### Calculated volume per atom and net spin moment per atom for crystals of space group C2/m

We calculated volume per atom and net spin moment per atom for 7 crystals of space group C2/m with PBE, using GPAW 26.7.0, and put the results in the table below.

| crystal | volume per atom (Å³) | net moment per atom (μB) |
|---|---|---|
| LaYCo4P4 | 14.708 | 0.30 |
| Co2NiSn2S2 | 16.132 | 0.23 |
| Cr2FeSe2S2 | 17.398 | 0.29 |
| CoPt | 13.544 | 1.14 |
| V2MnO6 | 13.660 | 0.56 |
| FeNi | 11.421 | 1.64 |
| MnFeNi2 | 11.258 | 1.35 |

The range of volume per atom runs from 11.258 Å³ for MnFeNi2 up to 17.398 Å³ for Cr2FeSe2S2. Crystals with a larger net spin moment per atom mostly have a smaller volume per atom. Cr2FeSe2S2 and Co2NiSn2S2 don't follow the trend. The net spin moment per atom of Cr2FeSe2S2 is 0.29 μB, that of Co2NiSn2S2 0.23 μB, yet Cr2FeSe2S2 has the larger volume per atom: 17.398 Å³ against 16.132 Å³.